Mean nearest-neighbour distance, lattice parameter c and lattice parameter b for a set of crystals of space group C2/m

We calculated the mean nearest-neighbour distance, lattice parameter c and lattice parameter b of 7 crystals of space group C2/m. The method was SG4, and the program was VASP. The results fill the table below.

| crystal | mean nearest-neighbour distance (Å) | c (Å) | b (Å) |
|---|---|---|---|
| ThTi2O6 | 1.9361 | 7.0175 | 3.8131 |
| ThZr2O6 | 2.0623 | 7.2088 | 3.9321 |
| Ba2Cu2O3 | 1.9875 | 5.5000 | 4.0321 |
| BiSbSe3 | 2.6945 | 7.5305 | 4.0461 |
| BiSbTe3 | 2.9741 | 7.6726 | 4.2983 |
| Al6Pt5Ru | 2.5717 | 7.2827 | 5.8365 |
| Al6PtRu5 | 2.5631 | 6.6729 | 5.9574 |

There is a clear trend. A larger mean nearest-neighbour distance tends to come with a larger lattice parameter c. A few crystals may break it. Ba2Cu2O3 and ThTi2O6 go against the trend. The mean nearest-neighbour distance is 1.9875 Å for Ba2Cu2O3 and 1.9361 Å for ThTi2O6. But the lattice parameter c is 5.5000 Å for Ba2Cu2O3 and 7.0175 Å for ThTi2O6, so it is smaller for Ba2Cu2O3. At the top for lattice parameter c stands BiSbTe3, with 7.6726 Å. At the bottom stands Ba2Cu2O3, with 5.5000 Å. On average, the lattice parameter c is 6.5754 Å for the 3 crystals that contain oxygen, and 7.2897 Å for the others.